## Data for palladium-doped crystals: distance to the site's neighbours, substitution energy and change in volume per atom

The table lists the distance to the site's neighbours, substitution energy and change in volume per atom of 19 palladium-doped crystals, calculated with PET-MAD-S 1.6 in UPET 0.3.1.

```
crystal     crystal structure                                                                defect  mean distance to neighbours (Å)  substitution energy (eV)  change in volume (%)
Cu3Ag3Sn2                Pmm2  Pd-doped, −0.75% biaxial strain in the (100) plane, cell of 32 atoms                           2.8041                     -1.03                -0.491
LaInCu2               Heusler                                            Pd-doped, cell of 32 atoms                           2.9932                     -0.88                 0.362
ZrCdCu2               Heusler                                            Pd-doped, cell of 32 atoms                           2.7970                     -0.75                 0.757
AuSn                NiAs type                                            Pd-doped, cell of 32 atoms                           2.7995                     -0.70                -0.872
AlAg                     P2/m                                            Pd-doped, cell of 32 atoms                           2.8541                     -0.66                -0.545
Ca4Ag2PbBi               R-3m                                            Pd-doped, cell of 32 atoms                           3.4834                     -0.38                -0.800
Cu                        fcc                                            Pd-doped, cell of 27 atoms                           2.5739                     -0.35                 1.405
AgAu7                   Fm-3m                                            Pd-doped, cell of 32 atoms                           2.9045                     -0.32                -0.522
YIr2              cubic Laves                                            Pd-doped, cell of 24 atoms                           2.6962                     -0.01                 0.192
Zr3Au                   Pm-3n                                            Pd-doped, cell of 32 atoms                           3.0760                      0.29                -0.261
NiRuSi4                P4/mmm                                            Pd-doped, cell of 24 atoms                           2.4838                      0.36                 0.768
CoPtSi2                Pmn2_1                                            Pd-doped, cell of 32 atoms                           2.5772                      0.50                -0.182
Mo                        bcc                                            Pd-doped, cell of 32 atoms                           2.7802                      0.59                -0.387
TaCo2Ir                P4/mmm                                            Pd-doped, cell of 32 atoms                           2.6416                      0.61                -0.019
Ti2NiPtSi2             Pmn2_1                                            Pd-doped, cell of 24 atoms                           2.7070                      0.67                -0.139
NiRuSi2                P4/mmm                                            Pd-doped, cell of 32 atoms                           2.7117                      1.48                 0.920
RuO2                 P4_2/mnm                                            Pd-doped, cell of 24 atoms                           2.0474                      1.98                 0.717
SiGeO4                   Cmmm                                            Pd-doped, cell of 24 atoms                           1.9592                      4.45                 1.916
ZrO2                 P4_2/nmc                                            Pd-doped, cell of 48 atoms                           2.0152                     11.04                 0.271
```

Of the crystals listed, Pd-doped Ca4Ag2PbBi has the largest distance to the site's neighbours (3.4834 Å) and Pd-doped SiGeO4 the smallest (1.9592 Å). Crystals with a higher substitution energy tend to have a smaller distance to the site's neighbours.

The trend does not hold for Pd-doped Zr3Au relative to Pd-doped ZrCdCu2: substitution energy 0.29 eV against -0.75 eV, distance to the site's neighbours 3.0760 Å against 2.7970 Å. The crystal with the higher substitution energy thus has the larger distance to the site's neighbours. A further exception is Pd-doped Mo. Its substitution energy of 0.59 eV is higher than the -0.35 eV of Pd-doped Cu, yet its distance to the site's neighbours of 2.7802 Å is larger than the 2.5739 Å of Pd-doped Cu. All defects are taken as neutral, and their energies are for atoms exchanged with the pure elements.